### Crystals that contain titanium: calculated band gap, mean nearest-neighbour distance and effective hole mass

Calculations with PBE+D3(BJ) in the unnamed code provided the band gap, mean nearest-neighbour distance and effective hole mass of the 11 crystals that contain titanium listed here. The mean atomic mass is not a calculated result but follows directly from the formula.

| crystal | mean atomic mass (u) | band gap (eV) | mean nearest-neighbour distance (Å) | hole mass (mₑ) |
|---|---|---|---|---|
| HfTi2GeO8 (Pmm2) | 40 | 2.3 | 1.8978 | 2.4 |
| Ti3Br4Cl2F6 (C2/m) | 43 | 0.7 | 2.1085 | 1.5 |
| TiSiS4 (P-4m2) | 34 | 0.7 | 2.2157 | 1.1 |
| Ti3Br5ClF6 (C2) | 46 | 0.6 | 2.1204 | 1.2 |
| TiBr2F2 (Cmmm) | 49 | 0.6 | 2.1321 | 1.1 |
| Ti3Si4SnS16 (I-4m2) | 37 | 0.6 | 2.2226 | 1.1 |
| TiAsCl (P3m1) | 53 | 0.5 | 2.5001 | 1.6 |
| TiSi4Sn3S16 (I-4m2) | 43 | 0.5 | 2.2612 | 1.1 |
| TiPbN2 (P3m1) | 71 | 0.4 | 2.0137 | 0.5 |
| Zr3Hf4TiS16 (P-3m1) | 65 | 0.4 | 2.5142 | 0.6 |
| TiSn3SeS7 (Cm) | 59 | 0.3 | 2.5043 | 0.7 |

- The effective hole mass and the band gap tend to rise together: a larger effective hole mass usually comes with a larger band gap.
- TiAsCl does not follow this tendency: its effective hole mass is larger than that of TiSiS4 (1.6 mₑ compared with 1.1 mₑ), yet its band gap is smaller (0.5 eV compared with 0.7 eV).
- The largest effective hole mass belongs to HfTi2GeO8 (2.4 mₑ). The smallest belongs to TiPbN2 (0.5 mₑ).
- The 5 crystals that contain sulfur have a mean effective hole mass of 0.9 mₑ. For the others, the mean is 1.4 mₑ.

The band gaps obtained with PBE+D3(BJ) are typically smaller than those measured.